The table lists the work function and surface energy of 19 films with (100) faces. All values were calculated with r2SCAN in GPAW 26.7.0.

```
crystal          crystal structure    film  work function (eV)  surface energy (J/m²)
GaSb(100)                    I-4m2   5.5 Å                4.54                  0.210
TaTe4(100)                  P4/mcc   6.6 Å                4.63                  0.113
NiCu6(100)                    C2/m   8.3 Å                4.59                  1.749
NiRuSiGe(100)                 P2_1   9.4 Å                4.31                  1.612
Cd3Os4Si3(100)                C2/m  14.0 Å                3.83                  1.285
IrRuO4(100)                P-42_1m   8.9 Å                5.96                  2.122
TiMoSi2(100)                Pmn2_1   5.9 Å                4.47                  1.993
HfVSi(100)                  P4/nmm   5.4 Å                4.18                  2.734
Nb2Mo3(100)                   C2/m   6.5 Å                3.45                  2.973
Cu5Pt(100)                    C2/m  15.7 Å                4.49                  1.724
PdPtAs4(100)                   P-1  12.6 Å                4.95                  1.370
Al2Cu(100)                  I4/mcm   9.0 Å                4.24                  1.458
ZrCuSiAs(100)               P4/nmm   7.3 Å                4.59                  1.719
TaAs2(100)                    C2/m   4.1 Å                5.22                  1.127
FeSe2(100)                    Pnnm  11.8 Å                4.66                  1.724
BaPtSi3(100)                  I4mm   6.6 Å                3.62                  0.867
Sn3TeSe2(100)                 Immm   6.5 Å                4.35                  0.443
Sc2AlIn2N5(100)               C2/m   9.1 Å                5.15                  2.759
Mg2Cu2SnSb(100)             Pmn2_1   6.5 Å                4.19                  0.977
```

The work function and the surface energy appear unrelated in this table. GaSb(100) and TiMoSi2(100) have nearly the same work function, 4.54 eV and 4.47 eV. Their surface energy differs clearly: 0.210 J/m² against 1.993 J/m². The surface energy is highest for Nb2Mo3(100), at 2.973 J/m². It is lowest for TaTe4(100), at 0.113 J/m².